Calculated minimum direct gap, electron affinity and ionisation energy of films with (11-20) faces that contain arsenic

Listed here are 8 films with (11-20) faces that contain arsenic together with their minimum direct gap, electron affinity and ionisation energy. The calculations used LDA as implemented in CP2K. Before these calculations, all structures had been relaxed with r2SCAN.

```
crystal             crystal structure    film  minimum direct gap (eV)  electron affinity (eV)  ionisation energy (eV)
Ga5Sb2As2P(11-20)                 R3m   8.2 Å                      1.1                   4.088                   4.947
AlGa2As3(11-20)                  P3m1  10.0 Å                      1.2                   4.331                   5.114
Al3Ga2As5(11-20)                  R3m   4.0 Å                      2.0                   3.761                   5.564
Ga4CdAs4S(11-20)                  R3m   6.0 Å                      0.7                   4.709                   5.278
AlGaAsP(11-20)                   P3m1   3.9 Å                      2.0                   3.888                   5.794
Al2In3As5(11-20)                  R3m   6.3 Å                      0.6                   4.746                   5.225
GaInAsN(11-20)                    R3m   7.2 Å                      0.5                   4.519                   4.786
Ga3In2SbAs4(11-20)                R3m   6.3 Å                      0.5                   4.689                   5.033
```

On the whole, electron affinity runs against minimum direct gap: where the minimum direct gap is larger, the electron affinity tends to be smaller. Compare Ga4CdAs4S(11-20) with GaInAsN(11-20). Ga4CdAs4S(11-20) has the larger minimum direct gap, 0.7 eV against 0.5 eV, and still its electron affinity of 4.709 eV is larger than the 4.519 eV of GaInAsN(11-20). The mean electron affinity is 4.651 eV among the 3 crystals that contain indium and 4.155 eV among the others. Al2In3As5(11-20) and Al3Ga2As5(11-20) mark the two ends of the range in electron affinity, with 4.746 eV and 3.761 eV.